# Calculated maximum shift of a host atom, outward shift of the neighbours and defect formation energy of point defects in crystals that contain caesium

Calculations with PBEsol in GPAW provide the maximum shift of a host atom, outward shift of the neighbours and defect formation energy of 6 point defects in crystals that contain caesium, which are set out in the table below.

```
crystal   crystal structure                                                                       defect  max. shift of a host atom (Å)  mean outward shift of neighbours (Å)  defect formation energy (eV)
Cs2Rb                  Fmmm                                                 Rb vacancy, cell of 26 atoms                            0.2                                   0.0                         0.295
CsCaI2Br               Pmmm                                           Br-on-I antisite, cell of 30 atoms                            0.1                                  -0.1                        -0.451
Cs2IBr               I4/mmm  I-on-Br antisite, −0.8% biaxial strain in the (001) plane, cell of 32 atoms                            0.1                                   0.1                         0.354
CsCl              rock salt                                                 Cl vacancy, cell of 31 atoms                            0.0                                   0.0                         0.319
Cs6BrCl5               Cmmm                                   Cl vacancy (site 1 of 3), cell of 23 atoms                            0.0                                   0.0                         4.447
CsRbSnI6              F-43m                                          Cs-on-Rb antisite, cell of 36 atoms                            0.0                                   0.0                        -0.288
```

Within this set, the Cl vacancy in Cs6BrCl5 has the highest defect formation energy, at 4.447 eV, whereas the Br-on-I antisite in CsCaI2Br has the lowest defect formation energy, at -0.451 eV. There is a general tendency for the outward shift of the neighbours to increase along with the defect formation energy: a higher defect formation energy usually goes together with a larger outward shift of the neighbours. The Cl vacancy in Cs6BrCl5 runs against this tendency: its defect formation energy of 4.447 eV is higher than that of the I-on-Br antisite in Cs2IBr (0.354 eV), yet its outward shift of the neighbours, 0.0 Å, is smaller than the 0.1 Å found for the I-on-Br antisite in Cs2IBr.

Each defect is neutral, and its energy is calculated for atoms exchanged with the pure elements.